In this section I turn to 18 crystals that contain iridium. Their maximum zone-centre phonon frequency without LO shift and mean nearest-neighbour distance, as listed below, come from calculations with PET-OMat-S that I carried out in UPET 0.3.1. The mean atomic mass is derived from the formula of each crystal and not from the calculations.

```
crystal,"max. phonon at Γ, no LO shift (cm⁻¹)",mean atomic mass (u),mean nearest-neighbour distance (Å)
HfV2IrO8 (C2/m),752,50.05,1.96
Sr2PdIrO6 (I4/m),636,56.99,2.11
BaIrO3 (cubic perovskite),501,75.51,2.21
Ni5Pt2IrSi8 (Pm),418,68.78,2.32
CoIrSi2 (Pmn2_1),474,76.83,2.34
Al3Cu2Ir (Fmm2),392,66.71,2.44
IrRu3Si4 (Pm),427,75.97,2.44
Al5Cu3Ir (Imm2),351,57.53,2.48
AuIrGe2 (Pmn2_1),230,133.61,2.51
Al2CuIr (P6_3mc),380,77.43,2.51
Al6CuIrMo (I4mm),339,57.07,2.54
CuPt4Ir (I422),314,172.68,2.58
MgAlIr2 (Heusler),353,108.93,2.65
TiTaNb2Ir8 (R3m),277,162.70,2.67
IrTe2 (CdI2 type),167,149.14,2.67
MnInNiIr (F-43m),195,105.17,2.69
GdIr3 (R-3m),226,183.48,2.75
ScIr3 (Cu3Au type),249,155.40,2.79
```

There is a tendency, though not a strict one, for the mean nearest-neighbour distance to decrease as the maximum zone-centre phonon frequency without LO shift increases. A counterexample: MgAlIr2 (maximum zone-centre phonon frequency without LO shift 353 cm⁻¹, mean nearest-neighbour distance 2.65 Å) and AuIrGe2 (maximum zone-centre phonon frequency without LO shift 230 cm⁻¹, mean nearest-neighbour distance 2.51 Å). The maximum zone-centre phonon frequency without LO shift of MgAlIr2 is higher, yet its mean nearest-neighbour distance is larger. The highest maximum zone-centre phonon frequency without LO shift in the table belongs to HfV2IrO8 and the lowest to IrTe2. The 3 crystals that contain oxygen have a mean maximum zone-centre phonon frequency without LO shift of 630 cm⁻¹, the others one of 319 cm⁻¹.